Calculations with HSE06 in the unnamed plane-wave code give the change in volume per atom, distance to the site's neighbours and density of states near the Fermi level of the 10 point defects in crystals that contain sulfur listed below.

| crystal | crystal structure | defect | change in volume (%) | mean distance to neighbours (Å) | DOS within 0.4 eV of the Fermi level (states/eV per atom) |
|---|---|---|---|---|---|
| Zr2S | CdI2 type | Te-doped, cell of 27 atoms | 2.7 | 2.741 | 0.331 |
| NbS | WC type | 5.56% Se | 0.8 | 2.574 | 0.490 |
| Cu2GeS3 | Imm2 | Cl-doped, cell of 30 atoms | 2.5 | 2.659 | 0.086 |
| CuAsS | Pnma | Pb-doped, cell of 48 atoms | 1.3 | 2.704 | 0.120 |
| Ir3S8 | R-3 | Cl-doped, cell of 33 atoms | 1.0 | 2.480 | 0.025 |
| ScS | rock salt | Te-doped, cell of 32 atoms | 2.9 | 2.822 | 0.442 |
| Nb3S4 | P6_3/m | Ta-doped, cell of 28 atoms | -0.1 | 2.600 | 0.309 |
| Cu3SbS4 | I-42m | 6.25% N | -3.1 | 1.975 | 0.247 |
| V5S4 | I4/m | Ni-doped, cell of 27 atoms | 0.3 | 2.462 | 0.349 |
| TiS | NiAs type | 6.25% Se | 1.0 | 2.528 | 0.369 |

Te-doped ScS has the largest distance to the site's neighbours in the table, 2.822 Å, and Cu3SbS4 with 6.25% N has the smallest, at 1.975 Å. Crystals with a larger distance to the site's neighbours mostly have a larger change in volume per atom as well. Ta-doped Nb3S4 and Cl-doped Ir3S8 go against the tendency. With 2.600 Å against 2.480 Å, the distance to the site's neighbours of Ta-doped Nb3S4 is larger, while its change in volume per atom, -0.1 %, is smaller than that of Cl-doped Ir3S8, 1.0 %.